**Crystals with the antifluorite structure: volume per atom, elastic constant C12 and elastic constant C11**

This entry collects the volume per atom, elastic constant C12 and elastic constant C11 of 10 crystals with the antifluorite structure. The values are results of PET-OMAD-S calculations performed with UPET.

| crystal | volume per atom (Å³) | C12 (GPa) | C11 (GPa) |
|---|---|---|---|
| Ca2Pb | 35.54 | 16 | 48 |
| In2Sn | 29.92 | 35 | 30 |
| In2Pt | 21.58 | 82 | 132 |
| In2Pd | 21.43 | 68 | 108 |
| Ag2Pt | 19.55 | 121 | 115 |
| Al2Au | 18.04 | 86 | 133 |
| Al2Pt | 17.07 | 109 | 181 |
| Al2Cu | 15.66 | 69 | 159 |
| Cu2Pt | 15.58 | 145 | 129 |
| Ag2O | 14.91 | 91 | 135 |

The volume per atom generally decreases as the elastic constant C11 increases. Where the elastic constant C11 is higher, the volume per atom is for the most part smaller. Compare In2Pt and Ag2Pt: the elastic constant C11 is higher for In2Pt (132 GPa against 115 GPa), whereas the volume per atom of In2Pt is larger (21.58 Å³ against 19.55 Å³). This does not follow the tendency. Of the crystals in the table, Ca2Pb has the largest volume per atom, at 35.54 Å³, and Ag2O the smallest, at 14.91 Å³.